# Summary of volume per atom and density across crystals of space group I4_1md

Below are volume per atom and density of 14 crystals of space group I4_1md. All values come from PBE calculations run in VASP.

| crystal | volume per atom (Å³) | density (g/cm³) |
|---|---|---|
| ZrB2 | 10.6 | 5.9 |
| BeS | 13.1 | 2.6 |
| ZnO | 15.5 | 4.4 |
| WSi2 | 16.5 | 8.1 |
| BAs | 17.2 | 4.1 |
| Ti | 17.6 | 4.5 |
| TaAs | 17.6 | 12.0 |
| NbAs | 17.7 | 7.9 |
| PrScO | 19.9 | 5.6 |
| NaCl | 23.3 | 2.1 |
| RbSi2 | 23.9 | 3.3 |
| PbS | 27.2 | 7.3 |
| PbSe | 30.3 | 7.8 |
| Na2Sb | 35.7 | 2.6 |

This table shows no consistent relation between the density and the volume per atom. Density is the mean atomic mass divided by the volume per atom. With mass in u and volume in Å³, multiplying by 1.6605 gives g/cm³. PBE usually gives volumes slightly larger than measured, and so densities slightly too low.